The lattice parameter b, lattice parameter a and formation energy of 13 crystals of space group C222 that contain phosphorus are given below. These values come from calculations with MACE-MPA-0 in MACE. The mean atomic mass is not a calculated result. It follows directly from the chemical formula.

```
crystal	b (Å)	a (Å)	formation energy (eV/atom)	mean atomic mass (u)
Al3P2N	15.2111	5.056	-0.757	26.15
Al2B4PN5	12.2527	4.081	-0.724	16.52
AlGa2P3	16.5169	5.507	-0.496	43.23
Ga3AsP2	16.7342	5.583	-0.403	57.67
Al4Ga2SbAs4P	17.2077	5.770	-0.395	58.32
Al3In3As4P2	17.6223	5.865	-0.369	65.59
AlGa2In3As4P2	17.7119	5.860	-0.310	72.71
Ga3In3As4P2	17.7014	5.869	-0.287	76.27
In3As2P	18.3473	6.117	-0.243	87.55
Ga3Sb2P	17.8347	5.928	-0.220	80.61
Al2B4P5N	14.9500	4.566	-0.199	22.17
B6SbAsP4	14.3885	4.669	-0.136	32.12
Ga4B2SbAsP4	17.0960	5.136	-0.095	51.76
```

There is a general trend between the lattice parameter a and the mean atomic mass. It is not strict, but a larger lattice parameter a mostly means a higher mean atomic mass. Al3P2N and B6SbAsP4 run against this tendency. Although Al3P2N has the larger lattice parameter a (5.056 Å, compared with 4.669 Å for B6SbAsP4), its mean atomic mass of 26.15 u is lower than the 32.12 u of B6SbAsP4. The mean lattice parameter a depends on the group. It is 4.613 Å for the 4 crystals that contain boron. It is 5.728 Å for those that do not.